### Calculated values of density of states near the Fermi level, degree of spin polarisation near the Fermi level and maximum atomic spin moment across crystals with the rock-salt structure

For 13 crystals with the rock-salt structure, we calculated the density of states near the Fermi level, degree of spin polarisation near the Fermi level and maximum atomic spin moment with WC, using FLEUR, and the results are collected in the table below. All structures had previously been relaxed with PBEsol, a different method from the one used for the properties. No calculation is needed for the mean atomic mass, which follows from the formula of each crystal.

| crystal | DOS within 0.2 eV of the Fermi level (states/eV per atom) | degree of spin polarisation (%) | max. spin moment of an atom (μB) | mean atomic mass (u) |
|---|---|---|---|---|
| HoBi | 8.930 | 96 | 3.63 | 187 |
| ErAs | 8.028 | 96 | 2.63 | 121 |
| PrAs | 6.160 | 98 | 1.91 | 108 |
| SmS | 3.884 | 96 | 5.63 | 91 |
| FeTe | 2.259 | 77 | 2.53 | 92 |
| EuSe | 1.720 | 94 | 6.72 | 115 |
| EuO | 1.396 | 91 | 6.68 | 84 |
| CrC | 1.095 | 37 | 0.65 | 32 |
| GdS | 0.771 | 51 | 6.80 | 95 |
| FeO | 0.640 | 91 | 3.59 | 36 |
| MnO | 0.527 | 30 | 4.03 | 35 |
| GdP | 0.111 | 38 | 6.96 | 94 |
| GdN | 0.060 | 71 | 6.95 | 86 |

In general, the density of states near the Fermi level is higher where the degree of spin polarisation near the Fermi level is higher, although the trend is not strict. Compare GdN with CrC. The degree of spin polarisation near the Fermi level is higher for GdN (71 % against 37 %), but the density of states near the Fermi level of GdN is lower (0.060 states/eV per atom against 1.095 states/eV per atom). PrAs and HoBi likewise do not follow the pattern: with a degree of spin polarisation near the Fermi level of 98 %, PrAs lies above HoBi at 96 %, but the density of states near the Fermi level of PrAs, 6.160 states/eV per atom, is lower than the 8.930 states/eV per atom found for HoBi. Averaged over the 3 crystals that contain gadolinium, the density of states near the Fermi level is 0.314 states/eV per atom, compared with 3.464 states/eV per atom for the remaining ones. Of all the entries, HoBi reaches the highest density of states near the Fermi level, 8.930 states/eV per atom, whereas GdN shows the lowest, 0.060 states/eV per atom.